Here we report the band gap and electron affinity for 15 films that contain antimony, all calculated with PBE using Quantum ESPRESSO 7.5.

| crystal | crystal structure | film | band gap (eV) | electron affinity (eV) |
|---|---|---|---|---|
| GaAgSbCl(11-20) | R3m | 8.7 Å | 1.485 | 3.724 |
| Ga5Sb2As2P(100) | Imm2 | 4.2 Å | 1.298 | 3.841 |
| Cd2AgAuSb2(11-20) | R3m | 4.7 Å | 1.240 | 3.596 |
| NaSb(001) | P2_1/c | 5.6 Å | 1.185 | 2.449 |
| BiSb3Te4Se2(010) | Cm | 8.4 Å | 1.027 | 3.969 |
| AlGaSbAs(010) | Cm | 8.4 Å | 1.015 | 3.926 |
| Ga5BiSb4(11-20) | R3m | 4.4 Å | 0.854 | 3.877 |
| Al3Ga2Sb4As(100) | Imm2 | 4.3 Å | 0.813 | 4.158 |
| CdSiSbN(11-20) | P3m1 | 5.9 Å | 0.811 | 4.032 |
| Al3In3Sb2AsP3(10-10) | P31m | 6.3 Å | 0.581 | 4.535 |
| InAu2BiSb2(11-20) | R3m | 4.6 Å | 0.502 | 4.008 |
| Ga5SbP4(100) | Imm2 | 6.0 Å | 0.448 | 4.789 |
| LiZnSb(10-10) | P6_3mc | 7.7 Å | 0.258 | 3.772 |
| LaSbTe(100) | P4/nmm | 8.8 Å | 0.205 | 4.222 |
| Ga3Sb2P(110) | – | 13 Å, P at the surface | 0.197 | 4.494 |

- The electron affinity ranges from 2.449 eV for NaSb(001) to 4.789 eV for Ga5SbP4(100).
- A larger electron affinity generally goes with a smaller band gap in this table.
- Compare Al3Ga2Sb4As(100) with LiZnSb(10-10): Al3Ga2Sb4As(100) has a larger electron affinity (4.158 eV against 3.772 eV), and still its band gap is larger (0.813 eV against 0.258 eV).